## Computed minimum direct gap, lattice parameter a and formation energy of selected crystals of space group R3 that contain oxygen

For this report I calculated the minimum direct gap, lattice parameter a and formation energy of 9 crystals of space group R3 that contain oxygen, using revPBE in GPAW, and the results are gathered in the table below. The column for mean atomic mass follows from the formula alone and did not need any calculation.

| crystal | minimum direct gap (eV) | a (Å) | formation energy (eV/atom) | mean atomic mass (u) |
|---|---|---|---|---|
| ScAl2GaO6 | 4.069 | 5.040 | −2.61 | 26.46 |
| Li2TaPO6 | 3.780 | 5.012 | −2.09 | 32.18 |
| ScAlGa2O6 | 3.631 | 5.113 | −2.33 | 30.74 |
| LuAl2GaO6 | 3.604 | 5.122 | −2.57 | 39.47 |
| Li2TaNbO6 | 3.550 | 5.245 | −2.49 | 38.37 |
| Li2TaSbO6 | 3.359 | 5.240 | −2.02 | 41.26 |
| LuAlGa2O6 | 3.174 | 5.193 | −2.30 | 43.74 |
| Al2GaInO6 | 3.006 | 5.091 | −2.11 | 33.45 |
| AlGa2InO6 | 2.378 | 5.161 | −1.84 | 37.72 |

On the whole, crystals with a larger lattice parameter a also have a higher mean atomic mass, although the pattern is not perfect. Li2TaNbO6 and LuAlGa2O6 are a case where the tendency fails, since Li2TaNbO6 has the larger lattice parameter a (5.245 Å compared with 5.193 Å) but a mean atomic mass that is lower (38.37 u compared with 43.74 u).

Although the lattice parameter a of ScAlGa2O6 (5.113 Å) is very close to that of LuAl2GaO6 (5.122 Å), the mean atomic mass is quite different: 30.74 u against 39.47 u. The lattice parameter a is largest for Li2TaNbO6, at 5.245 Å, and smallest for Li2TaPO6, at 5.012 Å.